We calculate the surface energy and mean nearest-neighbour distance of 6 films with (001) faces that contain cadmium with PET-OMAD-S, running UPET, and collect the results in this table.

| crystal | crystal structure | film | surface energy (J/m²) | mean nearest-neighbour distance (Å) |
|---|---|---|---|---|
| CdO(001) | rock salt | 14.1 Å | 0.631 | 2.34 |
| CdAs(001) | Pbca | 8.0 Å | 0.417 | 2.53 |
| CdSe(001) | rock salt | 17.2 Å | 0.290 | 2.76 |
| LiCd(001) | Fd-3m | 11.3 Å | 0.800 | 2.82 |
| Cd(001) | I4/mmm | 7.2 Å | 0.862 | 2.94 |
| Al5Cd(001) | P2/m | 14.4 Å | 0.930 | 2.86 |

In most cases, a crystal whose surface energy is higher also has a larger mean nearest-neighbour distance. Compare CdO(001) with CdSe(001): CdO(001) has a higher surface energy (0.631 J/m² against 0.290 J/m²), and still its mean nearest-neighbour distance is smaller (2.34 Å against 2.76 Å).